For 6 crystals of the WC type I calculated the density and lattice parameter a with HISS, running the calculations in the unnamed code. The results are in the table that follows. The column for mean atomic mass needs no calculation. It follows from the formula of each crystal.

| crystal | mean atomic mass (u) | density (g/cm³) | a (Å) |
|---|---|---|---|
| MoC | 53.98 | 9.0 | 2.88 |
| AlAg | 67.43 | 6.7 | 2.95 |
| TiTe | 87.73 | 7.1 | 3.62 |
| YTe | 108.25 | 6.1 | 4.11 |
| LuTe | 151.28 | 9.0 | 4.02 |
| HfTe | 153.05 | 11.0 | 3.73 |

On the whole, the lattice parameter a is larger where the mean atomic mass is higher, though not in every case. The tendency does not hold for HfTe and YTe. The mean atomic mass of HfTe is 153.05 u and that of YTe is 108.25 u, but the lattice parameter a of HfTe, 3.73 Å, is smaller than the 4.11 Å of YTe. The largest lattice parameter a in the table belongs to YTe, at 4.11 Å, and the smallest to MoC, at 2.88 Å.